For 8 crystals that contain silicon, the table shows the mean nearest-neighbour distance, band gap and density. These were obtained from r2SCAN+D3(BJ) calculations in VASP 6.6.1. The mean atomic mass in the table was not calculated. It is taken from the formula.

```
crystal,mean atomic mass (u),mean nearest-neighbour distance (Å),band gap (eV),density (g/cm³)
ZrSiTe (P4/nmm),82.30,2.78,0.000,6.12
SiGe2C (P-6m2),46.34,2.11,0.000,3.51
YbSi (Cmcm),100.57,2.72,0.000,7.45
Si4PbC5 (P3m1),37.96,1.90,0.146,5.39
Si4GeSnC2 (I-4),40.96,2.07,0.370,4.31
Si3SnC4 (Pmm2),31.38,1.91,1.200,4.55
CuSiH12N2O6 (P-1),10.35,1.08,1.502,2.60
SiBr4 (P-43m),69.54,2.19,4.012,3.26
```

Crystals with a larger mean nearest-neighbour distance mostly have a higher mean atomic mass as well. There are exceptions. Compare ZrSiTe with YbSi. The mean nearest-neighbour distance is larger for ZrSiTe (2.78 Å) than for YbSi (2.72 Å). Still, the mean atomic mass of ZrSiTe is lower, at 82.30 u against 100.57 u. Of all crystals in the table, ZrSiTe has the largest mean nearest-neighbour distance, at 2.78 Å. The smallest mean nearest-neighbour distance belongs to CuSiH12N2O6, at 1.08 Å.